The table below gives ionisation energy, electron affinity and band gap for 7 films that contain lead, calculated with RPBE using VASP 6.6.1. All crystal structures were first relaxed with PBE, and the calculations were then done on those structures.

| crystal | crystal structure | film | ionisation energy (eV) | electron affinity (eV) | band gap (eV) |
|---|---|---|---|---|---|
| PbTe(001) | rock salt | 6.6 Å | 4.47 | 3.1 | 1.32 |
| Pb6SeS5(100) | C2/m | 12.8 Å | 4.39 | 3.2 | 1.19 |
| SiGe2Pb(11-20) | R3m | 4.2 Å | 4.63 | 4.2 | 0.43 |
| Pb2TeSe(11-20) | R-3m | 9.0 Å | 4.71 | 3.6 | 1.11 |
| Pb5SeS4(010) | C2/m | 8.6 Å | 4.56 | 3.1 | 1.41 |
| PbSe(110) | rock salt | 13.2 Å | 4.59 | 3.6 | 1.03 |
| PbAs2O6(11-20) | P-31m | 5.0 Å | 6.68 | 3.4 | 3.30 |

Of the crystals listed, PbAs2O6(11-20) has the largest band gap (3.30 eV) and SiGe2Pb(11-20) the smallest (0.43 eV). Across the table, a larger electron affinity tends to go with a smaller band gap. PbAs2O6(11-20) and PbTe(001) are an example where the tendency fails: the electron affinity of PbAs2O6(11-20) is larger (3.4 eV against 3.1 eV), and still its band gap, 3.30 eV, is larger than the 1.32 eV found for PbTe(001).